**Calculated mean nearest-neighbour distance and surface energy for films with (100) faces**

This entry gives mean nearest-neighbour distance and surface energy for 11 films with (100) faces. The values come from LDA calculations in Quantum ESPRESSO 7.5.

| crystal | crystal structure | film | mean nearest-neighbour distance (Å) | surface energy (J/m²) |
|---|---|---|---|---|
| WMo(100) | Cmmm | 7.8 Å | 2.6249 | 4.182 |
| Nb2W3Mo2(100) | C2/m | 9.9 Å | 2.6587 | 3.539 |
| YSc5N6(100) | C2/m | 14.3 Å | 2.1333 | 3.166 |
| Y2Sc2InN5(100) | C2/m | 18.8 Å | 2.1973 | 3.069 |
| WP(100) | Pnma | 8.5 Å | 2.4208 | 2.648 |
| WO2(100) | rutile | 9.9 Å | 1.9264 | 2.177 |
| CoHgPd2O4(100) | C2/m | 11.8 Å | 1.8895 | 1.996 |
| YAg2(100) | I4/mmm | 5.4 Å | 2.9072 | 1.610 |
| HfTiO4(100) | P-42_1m | 4.7 Å | 1.8375 | 1.274 |
| CaZrAl2Pb2(100) | I4mm | 6.4 Å | 2.9301 | 1.061 |
| BaZrGe2(100) | Pmn2_1 | 5.8 Å | 2.7511 | 0.820 |

Surface energy says little about mean nearest-neighbour distance in this set. No clear pattern shows. Surface energy ranges from 0.820 J/m² for BaZrGe2(100) to 4.182 J/m² for WMo(100).